Effective electron mass and band gap across a set of crystals of three elements

For 10 crystals of three elements I calculated the effective electron mass and band gap with WC, using Elk. The results are in the table. Before these runs, the structures had already been relaxed with PBE. The mean atomic mass was derived from the formula rather than from the runs.

\begin{tabular}{lrrrr}
\hline
crystal & structure & electron mass (mₑ) & band gap (eV) & mean atomic mass (u) \\
\hline
KMgF3 & cubic perovskite & 0.515 & 6.9 & 24 \\
KZnF3 & cubic perovskite & 0.437 & 3.6 & 32 \\
YAlO3 & cubic perovskite & 0.458 & 2.8 & 33 \\
ScInN2 & R-3m & 0.701 & 1.8 & 47 \\
Al4As3P & P-43m & 0.302 & 1.3 & 45 \\
Sc2InN3 & P-3m1 & 0.516 & 1.0 & 41 \\
Al2CS & R3m & 0.325 & 0.8 & 25 \\
Sc2GaN3 & P-3m1 & 0.396 & 0.8 & 34 \\
LiInTe2 & P-4m2 & 0.117 & 0.7 & 94 \\
Zn2TeSe & P3m1 & 0.064 & 0.3 & 84 \\
\hline
\end{tabular}

Crystals with a larger effective electron mass mostly had a larger band gap as well. One exception was Sc2InN3: its effective electron mass was larger than that of KZnF3 (0.516 mₑ against 0.437 mₑ), yet its band gap was smaller (1.0 eV against 3.6 eV). In terms of effective electron mass, ScInN2 was at the top with 0.701 mₑ and Zn2TeSe at the bottom with 0.064 mₑ. Taking only the 3 crystals that contain scandium, I got a mean effective electron mass of 0.538 mₑ. The others gave a mean of 0.317 mₑ. Similar effective electron mass did not mean similar band gap here: KMgF3 and Sc2InN3 had 0.515 mₑ and 0.516 mₑ, but 6.9 eV and 1.0 eV.